Each row holds one of 17 crystals that contain titanium. The columns give the Young's modulus and volume per atom, calculated with PET-MAD-S 1.6 in UPET 0.3.1.

| crystal | structure | Young's modulus (GPa) | volume per atom (Å³) |
|---|---|---|---|
| TiZnBr6 | R-3 | 38.33 | 26.43 |
| TiTaAl2 | Amm2 | 119.45 | 16.30 |
| TiVZn6 | P4/mmm | 142.78 | 13.98 |
| HfTiV2Zn12 | I4/mmm | 148.52 | 14.34 |
| TiPt3Si3Ge | Pm | 150.75 | 15.57 |
| ScTiH4 | R-3m | 162.45 | 8.04 |
| TiNbGa6 | C2/m | 176.05 | 15.51 |
| Ti2TaNbRu4 | Pmmm | 192.89 | 15.30 |
| TiWGeC | R3m | 199.52 | 13.36 |
| Ti4ZnGeC2 | P-6m2 | 209.88 | 13.38 |
| HfTi5Si4 | P4/m | 226.16 | 15.66 |
| TiMo3N2 | Imm2 | 287.62 | 11.89 |
| Ti2NbVN4 | Cmmm | 331.51 | 9.59 |
| ZrHfTiRuN4 | Pm | 334.57 | 10.69 |
| HfTi5CN5 | Cm | 389.93 | 10.06 |
| Hf2TiC3 | P-3m1 | 420.02 | 11.75 |
| Hf3Ti2MoN6 | P-62m | 461.81 | 10.49 |

Among these crystals, the Young's modulus is highest for Hf3Ti2MoN6 (461.81 GPa). It is lowest for TiZnBr6 (38.33 GPa). The Young's modulus mostly falls as the volume per atom rises. Crystals with a larger volume per atom usually show a lower Young's modulus.

Against the trend, the Young's modulus of TiMo3N2 is higher than that of ScTiH4, at 287.62 GPa against 162.45 GPa. This holds although the volume per atom of TiMo3N2 is larger, at 11.89 Å³ against 8.04 Å³. Split the table by whether the crystals contain nitrogen. The 5 that do have a mean Young's modulus of 361.09 GPa. The others average 182.23 GPa.